## Computed electron affinity and minimum direct gap for films with (010) faces

For 14 films with (010) faces, the electron affinity and minimum direct gap come from calculations with r2SCAN in the unnamed plane-wave code. The table collects them.

```
crystal             crystal structure              film  electron affinity (eV)  minimum direct gap (eV)
ZnCd2Hg3Te3S3(010)                 Cm             6.5 Å                   4.290                     1.27
AlGa4InN6(010)                     Cm            14.7 Å                   4.105                     2.10
GaInAsP(010)                       Cm            10.3 Å                   3.791                     1.54
CsCN(010)                        Amm2            17.2 Å                   1.227                     5.14
Ge2SnC3(010)                     Imm2   5.0 Å, H-capped                   1.653                     2.94
Si2CN4(010)                    P2_1/m             5.5 Å                   3.351                     2.94
ZnGaAgSe3(010)                     Cm            10.0 Å                   4.029                     1.77
Al2GaInSbAs3(010)                  Cm            10.4 Å                   4.155                     1.36
BaH2(010)                        Pnma             6.2 Å                   0.600                     3.31
PbO2(010)                        Pbcn            11.9 Å                   7.122                     0.56
Al6SbAs3P2(010)                    Cm             6.1 Å                   4.341                     1.49
Mg2Zn4Te3S3(010)                   Cm            12.4 Å                   3.446                     2.27
Ba2ZnAsN(010)                  P2_1/m             8.3 Å                   1.878                     1.07
Si3Sn(010)                       Fmm2  19.3 Å, H-capped                   3.804                     0.71
```

CsCN(010) has the largest minimum direct gap in the table, 5.14 eV. PbO2(010) has the smallest, 0.56 eV. Crystals with a larger electron affinity mostly have a smaller minimum direct gap.

AlGa4InN6(010) and Ba2ZnAsN(010) go against this. AlGa4InN6(010) has a larger electron affinity (4.105 eV against 1.878 eV), yet its minimum direct gap is larger (2.10 eV against 1.07 eV). Al6SbAs3P2(010) and Si3Sn(010) also break the trend. Al6SbAs3P2(010) has the larger electron affinity (4.341 eV against 3.804 eV), but its minimum direct gap is larger (1.49 eV against 0.71 eV). The mean minimum direct gap is 3.67 eV for the 3 crystals that contain carbon, and 1.59 eV for the others.